The following table summarises distance to the site's neighbours, gap between filled and empty levels and substitution energy for 6 phosphorus-doped crystals that contain arsenic. The values were computed in VASP at the PBEsol level.

| crystal | crystal structure | defect | mean distance to neighbours (Å) | gap between filled and empty levels (eV) | substitution energy (eV) |
|---|---|---|---|---|---|
| Ca4In4SbAs3 | R3m | P-doped, cell of 48 atoms | 2.9342 | 0.0 | −0.300 |
| GaInAs2 | R3m | P-doped, cell of 28 atoms | 2.4847 | 0.0 | −0.117 |
| Al2Ga3SbAs4 | R3m | P-doped, cell of 30 atoms | 2.4019 | 0.0 | −0.099 |
| Ag3AsS3 | R3c | P-doped, cell of 28 atoms | 2.1570 | 0.9 | −0.038 |
| InAs | zinc blende | P-doped, cell of 32 atoms | 2.5671 | 0.0 | 0.018 |
| GaIn2Sb2As | Pmn2_1 | P-doped, cell of 24 atoms | 2.5417 | 0.0 | 0.033 |

A larger gap between filled and empty levels mostly goes with a smaller distance to the site's neighbours. If the table is divided, the 3 crystals that contain antimony give a mean distance to the site's neighbours of 2.6259 Å, and the others give 2.4029 Å. The defects considered are neutral, and the energies refer to atoms exchanged with the pure elements.